# Calculated net spin moment per atom, degree of spin polarisation near the Fermi level and density of states near the Fermi level for crystals of space group P4/mmm

For this table we calculated the net spin moment per atom, degree of spin polarisation near the Fermi level and density of states near the Fermi level of 6 crystals of space group P4/mmm, using HSE06 as implemented in the unnamed code. We started from structures that had been relaxed with r2SCAN.

```
crystal    net moment per atom (μB)  degree of spin polarisation (%)  DOS within 0.2 eV of the Fermi level (states/eV per atom)
TiAlAg2                        0.37                                3                                                        0.4
MgTiPt2                        0.19                               11                                                        0.3
ZrNbV2N4                       0.54                               32                                                        0.3
FeNiPt2                        1.41                               39                                                        0.3
SrYFe2O5                       1.00                              100                                                        0.0
SrLaFe2O5                      1.00                              100                                                        0.1
```

The largest net spin moment per atom in this set belongs to FeNiPt2 (1.41 μB). The smallest belongs to MgTiPt2 (0.19 μB). On the whole, degree of spin polarisation near the Fermi level and net spin moment per atom rise together here: a higher degree of spin polarisation near the Fermi level usually comes with a larger net spin moment per atom. The trend does not hold for SrYFe2O5 and FeNiPt2. SrYFe2O5 has a higher degree of spin polarisation near the Fermi level than FeNiPt2 (100 % and 39 %). Its net spin moment per atom of 1.00 μB is still smaller than the 1.41 μB of FeNiPt2.

These calculations cover properties, not whether a crystal can be made, and some of the crystals listed are purely hypothetical.